### Computed values for crystals that contain aluminium: Fermi velocity and density of states near the Fermi level

The table lists the Fermi velocity and density of states near the Fermi level of 12 crystals that contain aluminium, calculated with PBE+SOC in Elk 10.4.9. The crystal structures were relaxed beforehand with PBEsol. The mean atomic mass is simply worked out from the formula, not obtained from the calculations.

```
crystal             mean atomic mass (u)  mean Fermi velocity (×10⁵ m/s)  DOS within 0.2 eV of the Fermi level (states/eV per atom)
MnAl (CsCl type)                      41                             2.6                                                      1.002
ZnAl (Cmmm)                           46                            13.4                                                      0.368
AlGe (Cmmm)                           50                            13.8                                                      0.430
Al2Mo (I4/mmm)                        50                             3.0                                                      0.896
AlRu (CsCl type)                      64                             5.6                                                      0.765
TiAlRu2 (Heusler)                     69                             3.3                                                      0.872
AlIn (Cmmm)                           71                            14.5                                                      0.465
Zr3Al (Cu3Au type)                    75                             3.4                                                      0.721
MnAlCd2 (Heusler)                     77                             3.9                                                      0.595
AlRu2Mo (Heusler)                     81                             2.5                                                      0.896
AlRu2W (Heusler)                     103                             2.3                                                      0.956
MnAlAu2 (Heusler)                    119                             7.2                                                      0.389
```

Of the crystals in the table, AlIn has the highest Fermi velocity (14.5 ×10⁵ m/s) and AlRu2W has the lowest Fermi velocity (2.3 ×10⁵ m/s). The density of states near the Fermi level mostly runs against the Fermi velocity: crystals with a higher Fermi velocity generally show a lower density of states near the Fermi level.

Not every pair follows the tendency. AlIn has the higher Fermi velocity (14.5 ×10⁵ m/s, compared with 13.4 ×10⁵ m/s for ZnAl), yet its density of states near the Fermi level is higher (0.465 states/eV per atom, compared with 0.368 states/eV per atom). Averaged over the 4 crystals that contain ruthenium, the Fermi velocity comes to 3.4 ×10⁵ m/s, compared with 7.7 ×10⁵ m/s for the rest.